## Calculated shear modulus, bulk modulus and mean nearest-neighbour distance of crystals that contain cobalt

This exercise uses 10 crystals that contain cobalt. Their shear modulus, bulk modulus and mean nearest-neighbour distance come from calculations with MACE-MPA-0 in MACE 0.3.16.

| crystal | shear modulus (GPa) | bulk modulus (GPa) | mean nearest-neighbour distance (Å) |
|---|---|---|---|
| CoNiCu3Pt (P3m1) | 64 | 166 | 2.53 |
| TiFeCo2 (Heusler) | 51 | 178 | 2.52 |
| Al2CoRu (I4_1/amd) | 117 | 186 | 2.51 |
| Fe2Co3Ni3 (P-4m2) | 87 | 180 | 2.50 |
| Fe3Co2Ni7 (Pmmm) | 100 | 202 | 2.49 |
| Nb3Co8Mo (P-4m2) | 74 | 227 | 2.49 |
| AlIn2Fe3Co6 (Immm) | 76 | 184 | 2.48 |
| ZrCoNiSi2 (I-4m2) | 94 | 175 | 2.38 |
| Fe6CoNiB8 (Pm) | 140 | 250 | 1.96 |
| FeCoB2 (I-4m2) | 144 | 242 | 1.95 |

The mean nearest-neighbour distance and the shear modulus mostly move in opposite ways. A crystal with a larger mean nearest-neighbour distance usually has a lower shear modulus. Not every pair follows the trend. Take Al2CoRu and AlIn2Fe3Co6, with a mean nearest-neighbour distance of 2.51 Å and 2.48 Å. The shear modulus values are 117 GPa and 76 GPa. So the shear modulus of Al2CoRu is higher, against the trend. FeCoB2 has the highest shear modulus in the table, 144 GPa. The lowest shear modulus belongs to TiFeCo2, with 51 GPa.